### Crystals that contain arsenic, calculated band gaps

The following band gaps values were obtained from VASP 6.6.1 calculations with G0W0@PBE. The set comprised 8 crystals that contain arsenic. Before these calculations, all structures were relaxed with PBE. The mean atomic mass listed was obtained from the formula of each crystal.

| crystal | mean atomic mass (u) | band gap (eV) |
|---|---|---|
| LiAsO3 (R-3) | 26 | 5.681 |
| LiMgAs (half-Heusler) | 35 | 2.038 |
| Al3GaAs2P2 (R3m) | 45 | 1.964 |
| AlGa2As3 (Imm2) | 65 | 1.484 |
| Ga3As2P (Imm2) | 65 | 1.390 |
| AlGaIn2As2P2 (Pm) | 67 | 1.049 |
| BaPbAsBr (Pmm2) | 125 | 0.937 |
| Zr2Fe2AsI (R3m) | 83 | 0.244 |

Crystals with a higher mean atomic mass generally had a smaller band gap. The trend did not hold for BaPbAsBr compared with Zr2Fe2AsI. Although BaPbAsBr had the higher mean atomic mass (125 u versus 83 u), its band gap (0.937 eV) was larger than that of Zr2Fe2AsI (0.244 eV). The largest band gap in the table belonged to LiAsO3, at 5.681 eV, and the smallest to Zr2Fe2AsI, at 0.244 eV.